Mean nearest-neighbour distance, minimum direct gap and ionisation energy across films that contain beryllium

Table below has 16 films that contain beryllium. Columns: mean nearest-neighbour distance, minimum direct gap and ionisation energy. All values calculated with r2SCAN in VASP 6.6.1.

```
crystal,crystal structure,film,mean nearest-neighbour distance (Å),minimum direct gap (eV),ionisation energy (eV)
BeCd4Te3Se2(010),Cm,6.5 Å,2.5337,2.0,5.7
ZnBeHgTe3(010),Cm,6.4 Å,2.5147,1.9,5.4
CaBe2As2(11-20),P-3m1,7.7 Å,2.3683,2.2,4.3
ZnBeCdSe3(11-20),P3m1,5.9 Å,2.3357,2.5,6.1
MgBe2As2(11-20),P-3m1,3.8 Å,2.2908,2.2,5.5
MgBeSe2(11-20),P3m1,11.6 Å,2.2906,3.6,6.1
Zn2BeTeS2(010),Imm2,7.8 Å,2.2675,2.1,5.0
BeSiAs2(110),I-42d,11.3 Å,2.2627,1.3,5.4
MgBeHgS3(11-20),P3m1,7.7 Å,2.2421,2.3,6.0
BeSe(110),zinc blende,14.6 Å,2.2048,3.4,6.2
Zn2BeSeS2(010),Imm2,16.7 Å,2.1951,3.2,6.1
Zn2BeS3(11-20),P3m1,5.5 Å,2.1606,3.1,6.4
Be4CdSe2S3(11-20),R3m,5.4 Å,2.1170,2.9,6.4
BeS(110),zinc blende,20.7 Å,2.0865,3.8,6.7
BeO(001),P4_2/mnm,8.1 Å,1.5711,6.2,7.3
BeF2(10-11),P6_222,10.0 Å,1.5012,7.1,9.3
```

Minimum direct gap and ionisation energy tend to rise together here. There are exceptions. MgBeSe2(11-20) and Be4CdSe2S3(11-20) go against this. Minimum direct gap: 3.6 eV for MgBeSe2(11-20), 2.9 eV for Be4CdSe2S3(11-20). Ionisation energy: 6.1 eV for MgBeSe2(11-20), 6.4 eV for Be4CdSe2S3(11-20). So MgBeSe2(11-20) has the larger minimum direct gap but the lower ionisation energy. 3 crystals contain arsenic. Their mean ionisation energy is 5.1 eV. The others average 6.4 eV. Largest value of ionisation energy is for BeF2(10-11) (9.3 eV). Smallest is for CaBe2As2(11-20) (4.3 eV).